Calculations with PBEsol in VASP provided the density of states near the Fermi level and volume per atom for the 9 crystals that contain cobalt in the following table. Unlike the other columns, the mean atomic mass follows from the formula alone and was not calculated.

| crystal | mean atomic mass (u) | DOS within 0.2 eV of the Fermi level (states/eV per atom) | volume per atom (Å³) |
|---|---|---|---|
| InCoO3 (cubic perovskite) | 44.35 | 0.74 | 10.1 |
| Co6NiRu (Pm) | 64.17 | 1.36 | 10.8 |
| Co3Si2 (P-6m2) | 46.59 | 0.90 | 11.5 |
| TiTaAl3Co3 (P-4m2) | 60.82 | 1.07 | 13.2 |
| Mn3Co3Sn2 (P-4m2) | 72.38 | 1.08 | 13.3 |
| CoCuMo6 (Pm-3) | 87.27 | 1.23 | 14.2 |
| Lu2CoPtC2 (Pmmm) | 104.66 | 0.49 | 14.7 |
| CoNiGe4 (R-3m) | 68.02 | 0.34 | 14.8 |
| Hf2CoPt3Si4 (P-4m2) | 111.35 | 0.55 | 15.0 |

The volume per atom ranges from 10.1 Å³ for InCoO3 to 15.0 Å³ for Hf2CoPt3Si4. On the whole, the mean atomic mass follows the volume per atom, with a larger volume per atom usually accompanied by a higher mean atomic mass. Compared with CoCuMo6, CoNiGe4 has the larger volume per atom (14.8 Å³ against 14.2 Å³), but its mean atomic mass, 68.02 u, is lower than the 87.27 u of CoCuMo6. For Lu2CoPtC2 and CoNiGe4, the volume per atom is nearly identical (14.7 Å³, 14.8 Å³), while the mean atomic mass is 104.66 u and 68.02 u respectively.